## Calculated lattice parameter b, lattice parameter c and density of crystals of space group I222

Listed below are 6 crystals of space group I222 with their lattice parameter b, lattice parameter c and density. All values were calculated with PBE+D3(BJ) in VASP.

```
crystal   b (Å)   c (Å)  density (g/cm³)
BPO4     4.5321  7.3234            2.504
BPS4     5.4841  8.8420            2.225
AlPS4    5.6414  9.1150            2.185
AlPSe4   5.9486  9.2273            3.876
AlPTe4   6.3476  9.4487            5.168
BPTe4    6.4390  8.4740            5.481
```

Where the lattice parameter b is larger, the density is mostly higher too. An exception is seen with AlPS4 and BPO4: AlPS4 has the larger lattice parameter b (5.6414 Å against 4.5321 Å), yet its density (2.185 g/cm³) is lower than that of BPO4 (2.504 g/cm³). When one element is exchanged for heavier members of the same group, as in AlPS4 2.185 g/cm³, AlPSe4 3.876 g/cm³, AlPTe4 5.168 g/cm³, the density rises at each step.